# Density of states near the Fermi level and defect formation energy of carbon vacancies

We have now calculated the density of states near the Fermi level and defect formation energy for 12 carbon vacancies, using PBEsol in GPAW, and the results are collected in the table.

```
crystal,crystal structure,defect,DOS within 0.4 eV of the Fermi level (states/eV per atom),defect formation energy (eV)
MoSi3C4,P3m1,"C vacancy (site 3 of 4), cell of 31 atoms",0.35,1.377
Ti3SiC2,P6_3/mmc,"C vacancy, cell of 47 atoms",0.34,2.278
ZrTa2C3,P-3m1,"C vacancy (next to 6 Ta), cell of 23 atoms",0.30,0.758
Ti8C5,R-3m,"C vacancy (site 3 of 3), cell of 25 atoms",0.57,2.019
LiB2C4,Amm2,"C vacancy (site 1 of 3), cell of 27 atoms",0.09,2.184
Hf3TiNbC5,R3m,"C vacancy (site 4 of 5), cell of 29 atoms",0.25,1.105
BaPd2TeC,P4mm,"C vacancy, cell of 29 atoms",0.44,-1.943
HfTa2NbC4,P2/m,"C vacancy (next to 1 Hf, 2 Nb and 3 Ta), cell of 31 atoms",0.29,0.412
TiBeTeC,R3m,"C vacancy, cell of 27 atoms",0.49,-2.033
TaMoCN,P-6m2,"C vacancy, cell of 31 atoms",0.42,1.486
SiGe2C,Pmn2_1,"C vacancy, cell of 31 atoms",0.29,1.413
Hf3MoC4,R-3m,"C vacancy (next to 3 Hf and 3 Mo), cell of 31 atoms",0.25,0.152
```

None of the other crystals reaches the defect formation energy of the C vacancy in Ti3SiC2, which is 2.278 eV, and none goes below that of the C vacancy in TiBeTeC, which is -2.033 eV. We see no clear relation between the defect formation energy and the density of states near the Fermi level in this table.